This section collects formation energy and mean nearest-neighbour distance for 12 crystals that contain silicon. The values are results of SevenNet-l3i5 calculations carried out with SevenNet 0.13.0. The mean atomic mass requires no calculation of the crystal. It is obtained from the formula alone.

```
crystal	structure	mean atomic mass (u)	formation energy (eV/atom)	mean nearest-neighbour distance (Å)
Pd2PtRuSi4	Pm	77.7	-0.607	2.43
VWMoSi6	Fmm2	55.5	-0.432	2.58
Cr2MoSi6	C222	40.9	-0.395	2.47
TiSi2GeN4O2	P1	26.5	-1.418	1.71
SiO2	P3_221	20.0	-2.792	1.63
Pd6SiGe2	P-62c	90.2	-0.582	2.51
BaAl2Si2O8	P-3	28.9	-3.027	1.74
NbSi2	Cmcm	49.7	-0.492	2.55
Zn3SiO5	P4/nmm	33.8	-1.801	1.81
AgSiF6	P-1	31.2	-2.401	1.77
HfCoIrSi2	Cmme	97.2	-0.841	2.41
PdPt2Si3	P4mm	96.8	-0.549	2.48
```

The mean nearest-neighbour distance ranges from 1.63 Å for SiO2 to 2.58 Å for VWMoSi6. The formation energy and the mean nearest-neighbour distance tend to rise together: a higher formation energy usually comes with a larger mean nearest-neighbour distance. Not every pair follows the rule. For Cr2MoSi6 the formation energy is −0.395 eV/atom and for Pd6SiGe2 it is −0.582 eV/atom, yet the mean nearest-neighbour distance of Cr2MoSi6 (2.47 Å) is smaller than that of Pd6SiGe2 (2.51 Å).